Here are the calculated band gaps for 11 crystals that contain cadmium, obtained with PBE0@PBE in GPAW 26.7.0. The structures used here were relaxed beforehand with PBEsol. Unlike the other columns, the mean atomic mass follows directly from the formula.

```
crystal    structure  band gap (eV)  mean atomic mass (u)
Cd3SeS2        I-4m2          2.476                 80.05
GaInCdO4         R3m          2.896                 51.56
Cs2CdPbF6      Fm-3m          5.821                 69.94
ZnCdTe2        I-42d          2.432                108.25
Cd4SeS3           Pm          2.625                 78.10
Zn2CdS3        I-4m2          3.479                 56.56
ZnCd2Te3      Cmc2_1          2.322                112.17
Zn3CdSe4          Pm          2.794                 78.05
MgCdSe2         R-3m          2.082                 73.66
Zn3CdSe4          Cm          2.753                 78.05
BeCdSeS          R3m          3.614                 58.11
```

In most cases, the crystal with the higher mean atomic mass has the smaller band gap. Not every pair follows the tendency. Cd3SeS2 has a higher mean atomic mass than MgCdSe2 (80.05 u against 73.66 u), yet its band gap of 2.476 eV is larger than the 2.082 eV of MgCdSe2. A further exception is Cs2CdPbF6 compared with GaInCdO4. Cs2CdPbF6 has the higher mean atomic mass (69.94 u versus 51.56 u), while its band gap of 5.821 eV is larger than that of GaInCdO4, which is 2.896 eV. Cs2CdPbF6 has the largest band gap in the table (5.821 eV). The smallest band gap belongs to MgCdSe2 (2.082 eV).